# Computed density of states near the Fermi level and maximum atomic spin moment of sheets that contain oxygen

We calculated density of states near the Fermi level and maximum atomic spin moment for 10 sheets that contain oxygen. The method was PBE+D3(BJ), and the program was GPAW 26.7.0.

| crystal | form | DOS within 0.2 eV of the Fermi level (states/eV per atom) | max. spin moment of an atom (μB) |
|---|---|---|---|
| Mn3CrO8 | 2 layers | 0.32 | 2.817 |
| Mn2FeO6 | 2 layers | 0.54 | 2.761 |
| MnCo2O6 | single layer | 0.73 | 2.692 |
| FeCoO4 | single layer | 0.57 | 2.047 |
| CrNiO4 | single layer | 0.44 | 1.813 |
| CrCo3O8 | 2 layers | 0.76 | 1.339 |
| VBrClO | single layer | 0.36 | 1.033 |
| CoO2 | 3 layers | 0.77 | 0.742 |
| CoSO | single layer | 0.73 | 0.624 |
| NaTiWO4 | 2 layers | 0.43 | 0.464 |

Between the density of states near the Fermi level and the maximum atomic spin moment, this table shows no clear connection. For the 5 crystals that contain cobalt, the mean density of states near the Fermi level is 0.71 states/eV per atom. For the rest it is 0.42 states/eV per atom.